This log entry collects the maximum atomic spin moment and band gap of 6 crystals that contain oxygen, calculated at the r2SCAN+D3(BJ)-ATM level in the unnamed plane-wave code. Relaxation of the structures was done separately, with PBEsol, ahead of these runs. Mean atomic mass comes from the chemical formula, not from the calculations.

```json
[
  {"crystal": "HfTi2NbO8 (Cmm2)", "max. spin moment of an atom (μB)": 0.31, "band gap (eV)": 0.00, "mean atomic mass (u)": 41},
  {"crystal": "La2TiGaO6 (P4/mmm)", "max. spin moment of an atom (μB)": 0.41, "band gap (eV)": 0.00, "mean atomic mass (u)": 49},
  {"crystal": "Mg5CuO6 (Cm)", "max. spin moment of an atom (μB)": 0.67, "band gap (eV)": 0.55, "mean atomic mass (u)": 23},
  {"crystal": "TiVO4 (P-42_1m)", "max. spin moment of an atom (μB)": 0.80, "band gap (eV)": 0.00, "mean atomic mass (u)": 27},
  {"crystal": "K4IrO4 (I4/m)", "max. spin moment of an atom (μB)": 1.17, "band gap (eV)": 0.95, "mean atomic mass (u)": 46},
  {"crystal": "Li2VAlO4 (Pmmn)", "max. spin moment of an atom (μB)": 1.45, "band gap (eV)": 0.74, "mean atomic mass (u)": 19}
]
```

Among the 3 crystals that contain titanium, the mean band gap comes to 0.00 eV, while the others have a mean of 0.75 eV. On the whole, maximum atomic spin moment and band gap rise together. Where the maximum atomic spin moment is larger, the band gap is mostly larger too. An exception is TiVO4 against Mg5CuO6. Its maximum atomic spin moment is larger (0.80 μB against 0.67 μB), yet its band gap is smaller (0.00 eV against 0.55 eV).